For each of 13 crystals that contain oxygen, the mean nearest-neighbour distance, band gap and density were calculated using AM05 as implemented in SIESTA, and the results are collected in the following table.

```
crystal             mean nearest-neighbour distance (Å)  band gap (eV)  density (g/cm³)
Zn3CdO4 (P3m1)                                   1.9840           0.27             6.07
Cu4SO (P-43m)                                    1.8800           1.23             5.36
ZnSnO3 (I4/mcm)                                  2.0764           0.36             6.45
ZrHf2SiO8 (Pmmm)                                 1.9727           1.88             7.28
K4TiO4 (P-1)                                     2.1915           3.43             2.62
Sr2NbSnO6 (P4/mmm)                               2.1894           0.00             5.82
Al3GaO6 (Cm)                                     1.8098           3.65             4.16
Zr3HfO8 (P-4m2)                                  2.0718           4.04             7.24
BaHf2SnO6 (Amm2)                                 2.1363           3.42             8.25
TaNO (P2_1/c)                                    2.0176           1.82            11.04
GeO2 (P3_221)                                    1.7753           3.06             4.24
Na2LiOs2O6 (R-3)                                 2.0536           0.00             7.31
Ba2TiNbO6 (P4/mmm)                               2.1740           0.00             6.44
```

K4TiO4 (2.1915 Å) and Sr2NbSnO6 (2.1894 Å) differ little in mean nearest-neighbour distance. Their band gaps, 3.43 eV and 0.00 eV, are however clearly distinct. No clear relation between the mean nearest-neighbour distance and the band gap is apparent in this table. The 3 crystals that contain hafnium have a mean band gap of 3.11 eV, compared with 1.38 eV for the remainder.